Band gaps in crystals that contain ruthenium

The band gaps shown here were calculated for 8 crystals that contain ruthenium with GPAW 26.7.0 at the PBE0@PBE level. All structures were taken from an earlier relaxation with PBEsol. Mean atomic mass follows from the formula alone and is not a result of the calculations.

```
crystal         mean atomic mass (u)  band gap (eV)
RuTe2 (Pnnm)                   118.8           1.64
RuSe2 (Pnnm)                    86.3           1.88
RuSe2 (Pa-3)                    86.3           1.60
RuAs2 (Pnnm)                    83.6           1.54
Ru2Si3 (Pbcn)                   57.3           1.72
RuS2 (Pnnm)                     55.1           2.15
RuS2 (Pa-3)                     55.1           2.15
Na4IrRuO6 (C2)                  40.1           1.58
```

In RuS2 (Pnnm) 2.15 eV, RuSe2 (Pnnm) 1.88 eV, RuTe2 1.64 eV, each step down the group lowers the band gap. Knowing the mean atomic mass of a crystal in this table says little about its band gap.